Calculated ionisation energy, electron affinity, surface energy and minimum direct gap of films with (100) faces

Below you will find 8 films with (100) faces. Their ionisation energy, electron affinity, surface energy and minimum direct gap were computed with PBEsol in VASP 6.6.1.

```
crystal          crystal structure    film  ionisation energy (eV)  electron affinity (eV)  surface energy (J/m²)  minimum direct gap (eV)
BaMgSi(100)                 P4/nmm   4.6 Å                   2.022                    1.64                   0.65                      0.5
Mg4CdS5(100)                 I-4m2   4.0 Å                   6.274                    3.36                   0.51                      2.9
AlGa2N3(100)                Cmc2_1  14.2 Å                   6.039                    3.68                   1.90                      2.4
SiO2(100)                 P4_12_12  10.0 Å                   7.515                    5.29                   2.09                      2.2
Cd5Te3Se2(100)               I-4m2   9.0 Å                   5.362                    4.11                   0.28                      1.2
ZrTiO4(100)                   Pmma   9.7 Å                   6.459                    4.24                   0.85                      2.7
GaAl3N4(100)                Pmn2_1   7.8 Å                   5.757                    3.29                   2.29                      2.5
Mg3Zn2HgO6(100)                 C2   4.9 Å                   5.756                    4.31                   1.16                      1.7
```

Among these crystals, Mg4CdS5(100) has the largest minimum direct gap (2.9 eV) and BaMgSi(100) the smallest (0.5 eV). Crystals with a larger minimum direct gap tend to have a higher ionisation energy as well, though not in every case. Compare Mg4CdS5(100) with SiO2(100): Mg4CdS5(100) has a larger minimum direct gap (2.9 eV versus 2.2 eV), and still its ionisation energy of 6.274 eV is lower than the 7.515 eV of SiO2(100).